For 9 crystals that contain nitrogen, the Debye temperature and density were calculated with PET-OMat-S, using UPET, and are listed in the table.

| crystal | elastic Debye temperature (K) | density (g/cm³) |
|---|---|---|
| HoN (rock salt) | 473 | 10.3 |
| HfTi2C2N (P-3m1) | 686 | 8.0 |
| ScAl5N6 (P-4m2) | 802 | 3.2 |
| VMoN2 (P-6m2) | 789 | 7.7 |
| Zr5CN4 (R-3m) | 630 | 7.1 |
| Ta5CrC3N3 (Imm2) | 515 | 12.5 |
| ZrHfN2 (Fdd2) | 535 | 10.4 |
| Ta2NbCr3N6 (P31m) | 332 | 8.0 |
| TaW5N6 (Pm) | 467 | 15.6 |

Of all entries, Ta2NbCr3N6 shows the lowest Debye temperature, 332 K, while ScAl5N6 shows the highest, 802 K. In most cases, a crystal whose density is higher has a lower Debye temperature.

For Ta5CrC3N3 and Ta2NbCr3N6, the relation is reversed. The density of Ta5CrC3N3 is higher (12.5 g/cm³ against 8.0 g/cm³), but its Debye temperature is higher (515 K against 332 K). Of the crystals listed, 3 contain tantalum. Their mean Debye temperature is 438 K, compared with 652 K for the others.